## Table of bulk modulus, elastic constant C13 and transverse speed of sound for crystals that contain germanium

This table contains 20 crystals that contain germanium together with their bulk modulus, elastic constant C13 and transverse speed of sound, each calculated with PBEsol as implemented in VASP.

| crystal | bulk modulus (GPa) | C13 (GPa) | transverse speed of sound (km/s) |
|---|---|---|---|
| NiRuGe2 (P4/mmm) | 193 | 156.6 | 2.189 |
| HfGeO4 (P-42_1m) | 223 | 155.9 | 3.799 |
| Ni4Si3Ge (R3) | 185 | 141.9 | 2.600 |
| HfGe2SnO8 (I-4m2) | 200 | 137.0 | 3.489 |
| YTaSiGeO8 (I-4) | 218 | 132.4 | 3.465 |
| TaNiGe (P6_3mc) | 188 | 120.7 | 2.756 |
| Si3Ge3N8 (R3) | 229 | 114.3 | 5.069 |
| HfGeN2 (P4/mmm) | 205 | 109.1 | 2.912 |
| HfGe5N8 (R-3m) | 216 | 105.0 | 4.326 |
| BeAg2GeS4 (I-42m) | 74 | 64.2 | 2.407 |
| Si3Ge (P-4m2) | 88 | 57.7 | 4.336 |
| Ge2PbC3 (P3m1) | 146 | 56.1 | 3.665 |
| SiGe (I-4m2) | 82 | 53.5 | 3.786 |
| MgHgGe2As4 (I-4) | 59 | 47.4 | 2.157 |
| Ge3Se2S (P-3m1) | 68 | 45.7 | 3.040 |
| Si3Ge (R-3m) | 88 | 40.5 | 4.313 |
| Ge4Te3S (R3m) | 45 | 33.0 | 2.227 |
| SrGe2 (CdI2 type) | 51 | 31.1 | 2.391 |
| RbGe2AsBr2 (P-6m2) | 36 | 27.7 | 1.854 |
| BaGaGeH (P3m1) | 49 | 27.2 | 2.614 |

Of the crystals in the table, Si3Ge3N8 has the highest bulk modulus (229 GPa) and RbGe2AsBr2 the lowest bulk modulus (36 GPa). For most pairs of crystals in the table, the one with the higher elastic constant C13 also has the higher bulk modulus. NiRuGe2 and Si3Ge3N8 do not follow this trend. NiRuGe2 has the higher elastic constant C13 (156.6 GPa against 114.3 GPa), but its bulk modulus is lower (193 GPa against 229 GPa). A mean bulk modulus of 217 GPa is found for the 3 crystals that contain nitrogen, and one of 117 GPa for the rest.